For 9 crystals of space group R3 I computed the band gaps using PBE as implemented in PySCF. The values are collected below. The crystal structures were relaxed beforehand with PBEsol, not with the method used here. I did not calculate the mean atomic mass. It comes from the chemical formula alone.

```
crystal    mean atomic mass (u)  band gap (eV)
Fe4Si3Pb                   64.4          0.000
Si3Sn                      50.7          0.411
ZrTiCd2O6                  46.0          2.268
Fe4Si3Sn                   53.3          0.000
Si3Ge                      39.2          0.448
SiGe                       50.4          0.436
Ru4Si3Ge                   70.1          0.197
ZnCdSn2O6                  51.1          1.210
Li2TaNbO6                  38.4          3.485
```

As a rule, a larger band gap goes with a lower mean atomic mass in this table. An exception I find is ZnCdSn2O6, whose band gap (1.210 eV) is larger than that of SiGe (0.436 eV) while its mean atomic mass (51.1 u) is higher than that of SiGe (50.4 u). For the 3 entries that contain oxygen, the mean band gap comes to 2.321 eV, compared with 0.249 eV for all others.